Results for crystals that contain bismuth: densities of states near the Fermi level

CP2K 2026.2 was used to calculate densities of states near the Fermi level at the LDA level for 8 crystals that contain bismuth, and the table reports the values obtained. Structural relaxation was performed separately, with PBE. The mean atomic mass is not a calculated result. It follows directly from the chemical formula.

| crystal | structure | DOS within 0.2 eV of the Fermi level (states/eV per atom) | mean atomic mass (u) |
|---|---|---|---|
| MnBiO3 | P4mm | 0.16 | 62.4 |
| NiBiO3 | P4mm | 0.36 | 63.1 |
| CoBiTe | P2/m | 0.56 | 131.8 |
| AlInBi2 | R-3m | 0.62 | 139.9 |
| GaFe6Bi | P-6m2 | 0.64 | 76.7 |
| CaMnBi2 | P4/nmm | 0.69 | 128.2 |
| TiMnBiAs | P3m1 | 0.73 | 96.7 |
| TiFe2BiO6 | R3 | 0.85 | 46.5 |

Density of states near the Fermi level ranges from 0.16 states/eV per atom for MnBiO3 to 0.85 states/eV per atom for TiFe2BiO6. Density of states near the Fermi level and mean atomic mass do not follow each other in any evident way here. Averaged over the 3 crystals that contain oxygen, the density of states near the Fermi level is 0.46 states/eV per atom. Averaged over the rest, it is 0.65 states/eV per atom.